The table below lists maximum shift of a host atom and outward shift of the neighbours for 8 point defects in crystals that contain silicon. All values were calculated at the GFN1-xTB level with tblite 0.8.0.

| crystal | crystal structure | defect | max. shift of a host atom (Å) | mean outward shift of neighbours (Å) |
|---|---|---|---|---|
| Si4Ge3C | P-43m | Si-on-Ge antisite, cell of 32 atoms | 0.0 | −0.04 |
| Si3Ge4Sn3 | R3m | Ge-on-Si antisite (next to 1 Ge and 3 Si), cell of 30 atoms | 0.1 | 0.05 |
| Si2GeSn | P3m1 | Si-on-Ge antisite, cell of 36 atoms | 0.1 | −0.05 |
| Si3Ge5Sn2 | R3m | Si-on-Sn antisite (next to 4 Ge), cell of 30 atoms | 0.2 | −0.18 |
| SiC | Cmmm | C-on-Si antisite, cell of 28 atoms | 0.3 | −0.29 |
| Si5SnC6 | P3m1 | C-on-Si antisite (site 4 of 5), cell of 36 atoms | 0.3 | −0.27 |
| SiSn9 | R3m | Sn vacancy (site 5 of 9), cell of 29 atoms | 0.9 | −0.84 |
| Si5Sn | P-3m1 | Si vacancy (site 2 of 5), cell of 35 atoms | 1.7 | −0.46 |

- A larger outward shift of the neighbours mostly goes with a smaller maximum shift of a host atom in this set.
- The Ge-on-Si antisite in Si3Ge4Sn3 and the Si-on-Ge antisite in Si4Ge3C do not follow this tendency. The Ge-on-Si antisite in Si3Ge4Sn3 has the larger outward shift of the neighbours (0.05 Å against −0.04 Å), but its maximum shift of a host atom (0.1 Å) is larger than that of the Si-on-Ge antisite in Si4Ge3C (0.0 Å).
- Averaged over the 4 crystals that contain germanium, the outward shift of the neighbours is −0.06 Å, against −0.46 Å for the remaining crystals.